**Effective electron mass and band gap for a set of crystals of space group I-4 that contain oxygen**

Calculations with WC in Quantum ESPRESSO were carried out for 6 crystals of space group I-4 that contain oxygen, and the resulting effective electron mass and band gap are tabulated below. Prior to these calculations, each crystal structure was relaxed with PBEsol. The column of mean atomic masses was derived from the formulas, not from the calculations.

| crystal | electron mass (mₑ) | mean atomic mass (u) | band gap (eV) |
|---|---|---|---|
| RbKTc2O8 | 2.517 | 37 | 3.54 |
| ZrHf2TiO8 | 2.916 | 52 | 3.43 |
| ZrHfTiGeO8 | 2.394 | 43 | 3.26 |
| ZrHfTiSiO8 | 2.341 | 39 | 3.19 |
| WMoPb2O8 | 1.080 | 69 | 2.73 |
| SrCaAu4O8 | 2.095 | 75 | 1.65 |

The largest effective electron mass in the table is found for ZrHf2TiO8, at 2.916 mₑ, and the smallest effective electron mass for WMoPb2O8, at 1.080 mₑ. If the crystals are compared pairwise, the one with the larger band gap mostly also has the larger effective electron mass. An exception to this is found in RbKTc2O8 and ZrHf2TiO8. The band gap of RbKTc2O8 is larger (3.54 eV against 3.43 eV), yet its effective electron mass is smaller, at 2.517 mₑ compared with 2.916 mₑ. For the 3 crystals that contain zirconium, the effective electron mass averages 2.550 mₑ. The remaining crystals average 1.897 mₑ. It should be kept in mind that such calculations cannot establish whether every crystal listed can be made. Some are known only on paper.